### Band gaps of selected crystals of three elements

The band gaps of 7 crystals of three elements were calculated with PBE+D3, using PySCF 2.15.1, and are collected in the table. Structural relaxation had been carried out beforehand with LDA. The mean atomic mass column is obtained from the formula, not from the calculations.

\begin{tabular}{lrrr}
\hline
crystal & structure & band gap (eV) & mean atomic mass (u) \\
\hline
Al5InN6 & P-3m1 & 3.15 & 28 \\
AlGa2N3 & P3m1 & 2.51 & 35 \\
AlGa2P3 & P3m1 & 1.58 & 43 \\
Al2SbAs & P-4m2 & 0.99 & 63 \\
K2SeO & P6\_3mc & 0.99 & 43 \\
AlGa2As3 & P3m1 & 0.94 & 65 \\
Ga3SbP2 & P3m1 & 0.00 & 65 \\
\hline
\end{tabular}

At 3.15 eV, the band gap of Al5InN6 is the largest in the table. That of Ga3SbP2, 0.00 eV, is the smallest. Crystals with a higher mean atomic mass mostly have a smaller band gap.